Listed below are the substitution energy and distance to the site's neighbours of 8 phosphorus-doped crystals that contain sulfur, as calculated with PET-OMat-S in UPET.

| crystal | crystal structure | defect | substitution energy (eV) | mean distance to neighbours (Å) |
|---|---|---|---|---|
| BaS | rock salt | P-doped, cell of 32 atoms | 2.9 | 3.2116 |
| MgHgS2 | R3m | P-doped, cell of 28 atoms | 2.4 | 2.4831 |
| TiSn3S8 | R-3m | P-doped, cell of 24 atoms | 1.9 | 2.6238 |
| Zn5HgSe3S3 | P3m1 | P-doped, cell of 36 atoms | 1.3 | 2.4092 |
| WS2 | – | P-doped, sheet, cell of 36 atoms | 1.3 | 2.4633 |
| InCo3SnS2 | R-3m | P-doped, cell of 28 atoms | 0.9 | 2.4767 |
| Re3SnTe4S4 | R3m | P-doped, cell of 48 atoms | 0.8 | 2.3789 |
| Mn2SeS | R-3m | P-doped, cell of 28 atoms | 0.2 | 2.4608 |

The substitution energy is highest for P-doped BaS (2.9 eV) and lowest for P-doped Mn2SeS (0.2 eV). In most cases, the distance to the site's neighbours is larger where the substitution energy is higher. One deviation is seen for P-doped Zn5HgSe3S3 compared with P-doped InCo3SnS2: the substitution energy is higher for P-doped Zn5HgSe3S3 (1.3 eV) than for P-doped InCo3SnS2 (0.9 eV), whereas the distance to the site's neighbours of P-doped Zn5HgSe3S3 (2.4092 Å) is smaller than that of P-doped InCo3SnS2 (2.4767 Å). The energies reported are those of neutral defects, for which atoms are exchanged with the pure elements.